**The formation energy, density and volume per atom of crystals that contain hafnium**

This table gives the formation energy, density and volume per atom of 10 crystals that contain hafnium. The figures were calculated, using LDA within SIESTA. Unlike the other columns, the mean atomic mass is fixed by the formula and was not computed. With LDA, volumes tend to come out slightly too small, which makes densities slightly too high. Calculations of this kind do not show whether all of these crystals can actually be made, and some of them exist only on paper.

```
crystal	structure	formation energy (eV/atom)	density (g/cm³)	volume per atom (Å³)	mean atomic mass (u)
Zr2HfWSi4	Pm	-0.716	8.575	15.91	82.1
HfSe2	Pca2_1	-1.233	8.550	21.78	112.1
Hf2MoSnS8	P3m1	-1.223	5.817	19.70	69.0
BaCaHf2O6	Pmm2	-3.831	7.691	13.61	63.0
Hf3Ti3Al2Ni	Amm2	-0.302	8.644	16.90	88.0
HfCdO3	R-3	-3.005	8.957	12.57	67.8
ZrHfTe2Se2	Pm	-1.135	7.313	25.84	113.8
HfMoN	P3m1	-1.218	12.111	13.18	96.1
Zr2HfSe6	P-31m	-1.405	6.453	23.87	92.8
Hf2TiSnSe4S4	Cm	-1.210	6.089	21.99	80.6
```

For the volume per atom, the extremes are ZrHfTe2Se2 (25.84 Å³) and HfCdO3 (12.57 Å³), the former being the largest and the latter the smallest. The volume per atom and the density tend to move in opposite directions: a larger volume per atom mostly goes with a lower density.

The trend does not hold for ZrHfTe2Se2 and Hf2MoSnS8. Although the volume per atom of ZrHfTe2Se2 is larger (25.84 Å³ against 19.70 Å³), its density of 7.313 g/cm³ is higher than the 5.817 g/cm³ of Hf2MoSnS8. ZrHfTe2Se2 has more volume per atom than Hf2MoSnS8 and is nonetheless the denser of the two. This is explained fully by the mean atomic mass, 113.8 u for ZrHfTe2Se2 compared with 69.0 u for Hf2MoSnS8, since density is that mass divided by the volume per atom. Hf3Ti3Al2Ni also departs from the pattern when set against BaCaHf2O6: its volume per atom is larger (16.90 Å³ against 13.61 Å³), yet its density is higher (8.644 g/cm³ against 7.691 g/cm³). Why is Hf3Ti3Al2Ni denser than BaCaHf2O6 when its atoms take up more room? Because its atoms are heavier on average, 88.0 u against 63.0 u. As density is mean atomic mass over volume per atom, that settles it. If we separate out the 4 crystals that contain selenium, their mean volume per atom comes to 23.37 Å³, compared with 15.31 Å³ for the rest.